The table lists defect formation energy, outward shift of the neighbours and maximum shift of a host atom for 8 point defects in crystals that contain titanium. All values were calculated with PBEsol in Quantum ESPRESSO 7.5.

| crystal | crystal structure | defect | defect formation energy (eV) | mean outward shift of neighbours (Å) | max. shift of a host atom (Å) |
|---|---|---|---|---|---|
| Ti2InC | P6_3/mmc | Ti-on-In antisite, cell of 32 atoms | 1.38 | -0.009 | 0.03 |
| TiNbCN | P4/mmm | Ti-on-Nb antisite, cell of 32 atoms | -0.99 | -0.028 | 0.03 |
| Ti2CrN3 | P-3m1 | N vacancy (next to 3 Cr and 3 Ti), cell of 23 atoms | 1.94 | 0.037 | 0.06 |
| Ti3Al | P6_3/mmc | Al-on-Ti antisite, cell of 24 atoms | -0.57 | -0.001 | 0.06 |
| HfTiN2 | P4/mmm | N vacancy (next to 4 Hf and 2 Ti), cell of 31 atoms | 3.63 | 0.036 | 0.06 |
| HfTi2 | P-3m1 | Ti vacancy (next to 12 Ti), cell of 23 atoms | 2.17 | -0.037 | 0.14 |
| ZrTi2GeO8 | Pm | Ge-on-Ti antisite (site 2 of 2), cell of 24 atoms | 4.44 | -0.050 | 0.15 |
| SrTiO3 | cubic perovskite | Ti vacancy, cell of 34 atoms | 15.47 | 0.122 | 0.21 |

Of the crystals in the table, the Ti vacancy in SrTiO3 has the highest defect formation energy, at 15.47 eV. The lowest defect formation energy belongs to the Ti-on-Nb antisite in TiNbCN, at -0.99 eV. In most pairs of crystals, the one with the higher defect formation energy also has the larger maximum shift of a host atom. One exception is the Ti-on-In antisite in Ti2InC. Its defect formation energy of 1.38 eV exceeds the -0.57 eV of the Al-on-Ti antisite in Ti3Al. Its maximum shift of a host atom, 0.03 Å, is nevertheless smaller than the 0.06 Å of the Al-on-Ti antisite in Ti3Al.